**Volume per atom, formation energy and maximum atomic spin moment of crystals of space group Amm2**

The table holds 7 crystals of space group Amm2 with their volume per atom, formation energy and maximum atomic spin moment, all calculated with PBEsol using Quantum ESPRESSO.

```
crystal     volume per atom (Å³)  formation energy (eV/atom)  max. spin moment of an atom (μB)
Co5PtSi3                  11.585                      -0.388                             1.103
TaMnB2                     9.720                      -0.607                             1.684
Mn3Ga2Fe3                 11.404                      -0.060                             1.839
Mn4Cu4As3P                13.028                      -0.052                             2.756
Fe3CoCuPd                 11.771                       0.051                             2.775
Fe3CoNiPd                 11.621                       0.009                             2.787
MnFeNi9Pt                 11.059                      -0.066                             3.134
```

On the whole the volume per atom goes up with the formation energy, with some exceptions. Compare Mn3Ga2Fe3 and Co5PtSi3. The formation energy of Mn3Ga2Fe3 is higher (-0.060 eV/atom against -0.388 eV/atom), and still its volume per atom is smaller (11.404 Å³ against 11.585 Å³). Mn4Cu4As3P has the largest volume per atom in the table (13.028 Å³), and TaMnB2 has the smallest volume per atom (9.720 Å³).